For 7 crystals of space group P3m1, the formation energy, Fermi velocity and mean nearest-neighbour distance were calculated with PBE in VASP and are given in the table. The mean atomic mass follows from the chemical formula alone.

\begin{tabular}{lrrrr}
\hline
crystal & formation energy (eV/atom) & mean Fermi velocity (×10⁵ m/s) & mean nearest-neighbour distance (Å) & mean atomic mass (u) \\
\hline
LaCuO2 & -1.9835 & 1.6 & 2.2501 & 58.6 \\
GaInBiAs & -0.0151 & 3.2 & 2.6922 & 117.1 \\
ZnSiBi2 & 0.2732 & 4.0 & 2.7144 & 127.9 \\
InCuSn & 0.0950 & 10.6 & 2.7259 & 99.0 \\
GeSn2Pb & 0.1592 & 4.0 & 2.7685 & 129.3 \\
InAuPdSn & -0.3526 & 7.5 & 2.7819 & 134.2 \\
InAgAuPd & -0.1026 & 8.7 & 2.8155 & 131.5 \\
\hline
\end{tabular}

The mean nearest-neighbour distance and the mean atomic mass tend to rise together across the table. An exception appears when InCuSn is compared with GaInBiAs. With a mean nearest-neighbour distance of 2.7259 Å against 2.6922 Å, InCuSn has the larger mean nearest-neighbour distance, while its mean atomic mass (99.0 u) is lower than that of GaInBiAs (117.1 u). Of all entries, InAgAuPd has the largest mean nearest-neighbour distance (2.8155 Å) and LaCuO2 the smallest mean nearest-neighbour distance (2.2501 Å).